Calculated defect formation energy, maximum shift of a host atom and outward shift of the neighbours of point defects in crystals that contain tin

The table below lists the calculated defect formation energy, maximum shift of a host atom and outward shift of the neighbours of 6 point defects in crystals that contain tin. All values were obtained with PBE in GPAW 26.7.0.

```
crystal,crystal structure,defect,defect formation energy (eV),max. shift of a host atom (Å),mean outward shift of neighbours (Å)
Si3Ge4Sn,Amm2,"Sn vacancy, cell of 31 atoms",1.762,0.6,-0.32
Sn2Pb3SeS4,Cm,"Pb vacancy (site 2 of 3), cell of 29 atoms",1.502,0.3,0.17
Si11Sn,Cm,"Si vacancy (site 11 of 11), cell of 35 atoms",1.240,2.1,-0.52
Si3Ge3SnC,R3m,"Ge vacancy, cell of 31 atoms",0.848,0.9,-0.38
Ge7Sn,Pmm2,"Sn-on-Ge antisite (site 3 of 7), cell of 32 atoms",0.272,0.1,0.11
Si4SnC5,R3m,"C vacancy (site 5 of 5), cell of 29 atoms",0.104,0.2,-0.10
```

As a rule, though not without exceptions, a larger maximum shift of a host atom goes along with a smaller outward shift of the neighbours in this set. An exception is the Pb vacancy in Sn2Pb3SeS4: its maximum shift of a host atom is larger than that of the Sn-on-Ge antisite in Ge7Sn (0.3 Å against 0.1 Å), yet its outward shift of the neighbours is larger (0.17 Å against 0.11 Å).

All defects considered are neutral, with energies given for atoms exchanged with the pure elements.